**Calculated phonon-limited resistivity at 300 K, electron mean free path at 300 K and formation energy of crystals of space group Fm-3m**

For 7 crystals of space group Fm-3m, the phonon-limited resistivity at 300 K, electron mean free path at 300 K and formation energy were calculated with r2SCAN in the unnamed plane-wave code, and the results are collected in the following table.

| crystal | resistivity from phonons at 300 K (μΩ cm) | electron mean free path at 300 K (nm) | formation energy (eV/atom) |
|---|---|---|---|
| Cu7Au | 3 | 31.1 | 0.004 |
| Al7Cu | 6 | 14.8 | -0.016 |
| TaNb3 | 18 | 2.6 | 0.003 |
| Au7Sn | 18 | 9.1 | 0.009 |
| In2Ni6C | 19 | 6.1 | -0.122 |
| LaMg3 | 20 | 9.1 | -0.155 |
| Pt7Sn | 29 | 3.4 | -0.187 |

The phonon-limited resistivity at 300 K tends to be lower where the formation energy is higher. The tendency does not hold for Au7Sn and Al7Cu. Here Au7Sn has the higher formation energy (0.009 eV/atom, against -0.016 eV/atom for Al7Cu), but its phonon-limited resistivity at 300 K, 18 μΩ cm, is higher than the 6 μΩ cm found for Al7Cu.